The values in the table are not measured but calculated: electron affinity, surface energy and band gap for 18 films with (100) faces that contain oxygen, obtained with r2SCAN in VASP.

| crystal | crystal structure | film | electron affinity (eV) | surface energy (J/m²) | band gap (eV) |
|---|---|---|---|---|---|
| Li2MgZrO4(100) | I-4m2 | 8.4 Å | 1.19 | 1.0 | 4.346 |
| Mg5ZnO6(100) | C2/m | 12.7 Å | 1.39 | 1.1 | 3.825 |
| KLaTiO4(100) | P4/nmm | 5.7 Å | 1.66 | 1.0 | 2.782 |
| Mg2Ge3O8(100) | C2/m | 14.6 Å | 1.68 | 0.9 | 3.945 |
| SiO2(100) | C222_1 | 4.3 Å | 2.36 | 0.7 | 6.405 |
| ThSeO(100) | P4/nmm | 4.0 Å | 3.10 | 0.6 | 3.221 |
| TaAlO4(100) | C2/m | 17.4 Å | 3.63 | 1.7 | 4.222 |
| Mg4ZnO5(100) | C2/m | 12.9 Å | 3.85 | 3.3 | 0.582 |
| ZrHfO4(100) | Cmmm | 10.2 Å | 4.29 | 1.3 | 2.979 |
| Cd2Sn3O8(100) | C2/m | 10.6 Å | 4.30 | 0.6 | 2.244 |
| TiGeO4(100) | I-4m2 | 5.6 Å | 4.38 | 0.9 | 2.635 |
| SiGeO4(100) | Cmmm | 9.2 Å | 4.86 | 1.5 | 3.321 |
| Zn2AgBO4(100) | I-42m | 4.7 Å | 4.99 | 1.4 | 1.494 |
| In2O3(100) | C2/m | 5.8 Å | 5.25 | 0.9 | 1.244 |
| CdSeO4(100) | Pmn2_1 | 13.1 Å | 5.49 | 0.4 | 2.760 |
| V2O5(100) | Pmmn | 8.8 Å | 5.71 | 0.8 | 1.836 |
| HfGeO4(100) | Cmmm | 6.5 Å | 6.15 | 0.9 | 2.289 |
| SnO2(100) | rutile | 12.1 Å | 6.35 | 1.5 | 2.079 |

Of the crystals in the table, Mg4ZnO5(100) has the highest surface energy, 3.3 J/m², and CdSeO4(100) the lowest, 0.4 J/m². If we sort the crystals by surface energy, the band gap goes up and down without a clear pattern. Splitting the table helps: the 3 crystals that contain zinc average 1.9 J/m² in surface energy, while the others average 1.0 J/m².